Computed mean nearest-neighbour distance, density and band gap for crystals of space group R-3m that contain bismuth

Below are calculated mean nearest-neighbour distance, density and band gap for 8 crystals of space group R-3m that contain bismuth. The values come from r2SCAN calculations run in VASP.

```
crystal    mean nearest-neighbour distance (Å)  density (g/cm³)  band gap (eV)
NaBiS2                                  2.8579            5.160           1.83
LiBiS2                                  2.7537            5.435           1.76
KBiO2                                   2.5204            6.660           1.19
K2PbBi3                                 3.5279            7.021           0.00
AgBiS2                                  2.7989            7.116           0.78
Rb2Pb3Bi                                3.5685            7.479           0.00
Cs2Pb3Bi                                3.6318            7.794           0.00
Th2Sn3Bi3                               3.4290           10.497           0.00
```

Crystals with a higher density tend to have a smaller band gap. Compare AgBiS2 and K2PbBi3: density 7.116 g/cm³ and 7.021 g/cm³, band gap 0.78 eV and 0.00 eV. Despite the higher density, AgBiS2 has the larger band gap. Splitting the table into the 3 crystals that contain sulfur and the rest gives mean densities of 5.904 g/cm³ and 7.890 g/cm³.